We calculate mean nearest-neighbour distance and formation energy for 20 crystals that contain sulfur with PET-OMat-S, using UPET 0.3.1, and list them below. Calculations like these leave open whether each crystal can actually be made. Some are purely hypothetical.

<table>
<tr><th>crystal</th><th>mean nearest-neighbour distance (Å)</th><th>formation energy (eV/atom)</th></tr>
<tr><td>Bi2S3 (R-3m)</td><td>2.760</td><td>0.2891</td></tr>
<tr><td>Ge2Sn6Te2Se5S (Pm)</td><td>2.729</td><td>-0.3237</td></tr>
<tr><td>MgSnS2 (Pmmm)</td><td>2.691</td><td>-0.8629</td></tr>
<tr><td>Y3Au3Se5S (R3)</td><td>2.668</td><td>-1.0475</td></tr>
<tr><td>CdHgTeS (P3m1)</td><td>2.654</td><td>-0.2829</td></tr>
<tr><td>Cs3RbGa4S8 (C2)</td><td>2.651</td><td>-1.0614</td></tr>
<tr><td>CsTaS3 (P6_3mc)</td><td>2.611</td><td>-1.1730</td></tr>
<tr><td>LiZrS2 (R3m)</td><td>2.610</td><td>-1.5319</td></tr>
<tr><td>ZnCd5Se5S (Pm)</td><td>2.597</td><td>-0.6263</td></tr>
<tr><td>ZnCd3Se2S2 (Fmm2)</td><td>2.487</td><td>-0.6561</td></tr>
<tr><td>AlAgTeS (I2_12_12_1)</td><td>2.474</td><td>-0.5329</td></tr>
<tr><td>Zn6TeSe3S2 (P2)</td><td>2.464</td><td>-0.5197</td></tr>
<tr><td>Zn4TeSe2S (Ama2)</td><td>2.458</td><td>-0.6508</td></tr>
<tr><td>LiVS2 (C2/m)</td><td>2.431</td><td>-1.1028</td></tr>
<tr><td>CdCu2SnSe3S (Cm)</td><td>2.417</td><td>-0.3814</td></tr>
<tr><td>CaZn3SeS3 (P3m1)</td><td>2.406</td><td>-0.9982</td></tr>
<tr><td>Zn5Se2S3 (Cm)</td><td>2.383</td><td>-0.7690</td></tr>
<tr><td>CuSbS2 (Pnma)</td><td>2.348</td><td>-0.2526</td></tr>
<tr><td>MgBe3Se2S2 (R3m)</td><td>2.191</td><td>-0.9322</td></tr>
<tr><td>NiS2 (Pnma)</td><td>2.181</td><td>-0.2200</td></tr>
</table>

The highest formation energy belongs to Bi2S3 (0.2891 eV/atom), the lowest to LiZrS2 (-1.5319 eV/atom). In this set, formation energies do not follow mean nearest-neighbour distances in any clear way. The crystals LiZrS2 and ZnCd5Se5S have nearly the same mean nearest-neighbour distance, 2.610 Å and 2.597 Å, but clearly different formation energies, -1.5319 eV/atom and -0.6263 eV/atom.